For 13 crystals of space group Pm, the density and mean nearest-neighbour distance listed here were calculated with SevenNet-0, using SevenNet. The mean atomic mass in the table is not a result of the calculations but follows from the formula.

| crystal | density (g/cm³) | mean atomic mass (u) | mean nearest-neighbour distance (Å) |
|---|---|---|---|
| Hf2Ta3CrSb2 | 13.07 | 149 | 2.7192 |
| Al4NiPtIr2 | 11.20 | 93 | 2.5363 |
| NiAg4PdSn2 | 9.80 | 104 | 2.8300 |
| Pd3IrSi3Ge | 9.11 | 84 | 2.4556 |
| Co3Ni4PtSi4 | 8.75 | 60 | 2.3239 |
| CoNi2IrSi4 | 7.91 | 60 | 2.3272 |
| NiRuSiGe | 7.87 | 65 | 2.4017 |
| Ti3Co2NiSi2Ge | 6.25 | 50 | 2.4236 |
| Ga3In3Sb3As2P | 5.20 | 92 | 2.5647 |
| Si3Ge2SnC2 | 4.66 | 47 | 2.0497 |
| Si5Sn2Pb | 4.57 | 73 | 2.4683 |
| Al2GaBN4 | 4.11 | 24 | 1.7480 |
| ZnBe3SeO3 | 3.95 | 27 | 1.7464 |

The density ranges from 3.95 g/cm³ for ZnBe3SeO3 to 13.07 g/cm³ for Hf2Ta3CrSb2. Where the mean atomic mass is higher, the density is usually higher too. An exception appears with Ga3In3Sb3As2P and Co3Ni4PtSi4. Although Ga3In3Sb3As2P has the higher mean atomic mass (92 u against 60 u), its density of 5.20 g/cm³ is lower than the 8.75 g/cm³ of Co3Ni4PtSi4. The lower density of Ga3In3Sb3As2P compared with Co3Ni4PtSi4 comes from its larger volume per atom, 29.3 Å³ against 11.4 Å³, which more than offsets its heavier atoms. Si5Sn2Pb and Ti3Co2NiSi2Ge likewise run against the tendency, since Si5Sn2Pb combines a higher mean atomic mass (73 u versus 50 u for Ti3Co2NiSi2Ge) with a density of 4.57 g/cm³, which is lower than the 6.25 g/cm³ found for Ti3Co2NiSi2Ge. A larger volume per atom explains why Si5Sn2Pb is less dense than Ti3Co2NiSi2Ge: its atoms take up 26.6 Å³, against 13.3 Å³, while their mean mass is the higher.